We used VASP 6.6.1 with rSCAN to calculate the densities of states near the Fermi level of 13 crystals of two elements, and the table summarizes what came out. The geometries used here come from earlier relaxations with r2SCAN. The mean atomic mass listed in the table is taken from the formula rather than from the calculations.

| crystal | structure | DOS within 0.2 eV of the Fermi level (states/eV per atom) | mean atomic mass (u) |
|---|---|---|---|
| TiH2 | I4/mmm | 0.34 | 16.63 |
| ZrC | rock salt | 0.14 | 51.62 |
| AlCu3 | Pmmn | 0.31 | 54.41 |
| NbSi | Cmcm | 0.51 | 60.50 |
| NiRu2 | Immm | 0.93 | 86.94 |
| MnSb | NiAs type | 0.41 | 88.35 |
| Ag3P | Pmm2 | 0.27 | 88.65 |
| V3Pb | P6_3/mmc | 1.17 | 90.01 |
| PtGe2 | Pnnm | 0.35 | 113.45 |
| Ta2N | P-31m | 0.33 | 125.30 |
| YPt | Pnma | 0.58 | 141.99 |
| LiAu3 | I4/mmm | 0.22 | 149.46 |
| Hf3Pt4 | I4/mmm | 0.56 | 187.97 |

The mean atomic mass does not follow the density of states near the Fermi level in any evident way here. Across the table, the density of states near the Fermi level ranges from 0.14 states/eV per atom for ZrC to 1.17 states/eV per atom for V3Pb.